Density, shear modulus and bulk modulus in a set of crystals that contain nitrogen

What follows is a table of density, shear modulus and bulk modulus for 11 crystals that contain nitrogen, computed with SevenNet-0+D3(BJ) in SevenNet 0.13.0.

```
crystal     structure  density (g/cm³)  shear modulus (GPa)  bulk modulus (GPa)
Ca2HN           P-3m1            2.486                   31                  53
SiSnN2O            Cc            4.192                   44                  67
Sc6AlN7          Immm            4.353                  117                 218
Sc5GaN6          C2/m            4.807                  117                 220
Al2Ga3InN6       P31m            5.469                   90                 183
AlGaSbN3           Cc            5.578                   59                 127
HfSi5N8         F-43m            5.582                  105                 318
Sc2InN3          Immm            5.867                  100                 190
Al2InN3          Immm            5.956                  123                 197
Y2ScInN4          R3m            6.210                   80                 163
Sn3N4           I-43d            6.479                   38                  78
```

By and large, the bulk modulus is higher for crystals whose shear modulus is higher. Compare Al2InN3 with HfSi5N8: Al2InN3 has the higher shear modulus, 123 GPa against 105 GPa, while its bulk modulus of 197 GPa is lower than the 318 GPa of HfSi5N8. Of all entries, Al2InN3 shows the highest shear modulus, 123 GPa, and Ca2HN the lowest, 31 GPa. The 4 crystals that contain scandium have a mean shear modulus of 104 GPa, the others one of 70 GPa.